## Notes on band gaps in crystals of space group R3 that contain nitrogen

Table of band gaps, calculated with PBE in Quantum ESPRESSO, covering 12 crystals of space group R3 that contain nitrogen. The mean atomic mass is not a calculated result but follows from the formula.

| crystal | band gap (eV) | mean atomic mass (u) |
|---|---|---|
| Zr6PC2N | 0.0 | 62 |
| Zr6CN3 | 0.0 | 60 |
| AlIn5N6 | 0.2 | 57 |
| Ti2Ni2N3F3 | 0.2 | 31 |
| Ge3Sn3N8 | 0.5 | 49 |
| Hf3Ge3N8 | 1.1 | 62 |
| Zr3Ge3N8 | 1.2 | 43 |
| Si3C3N8 | 1.9 | 17 |
| AlGa2N3 | 2.4 | 35 |
| Al2GaN3 | 3.2 | 28 |
| ScAl5N6 | 3.8 | 22 |
| AlB5N6 | 5.2 | 14 |

For the 5 entries that contain aluminium, the mean band gap comes to 3.0 eV, against 0.7 eV for the others. On the whole, crystals with a larger band gap have a lower mean atomic mass, though not without exception. The trend fails for Hf3Ge3N8 and AlIn5N6. Although the band gap of Hf3Ge3N8 is larger (1.1 eV, against 0.2 eV), its mean atomic mass is higher, at 62 u against 57 u.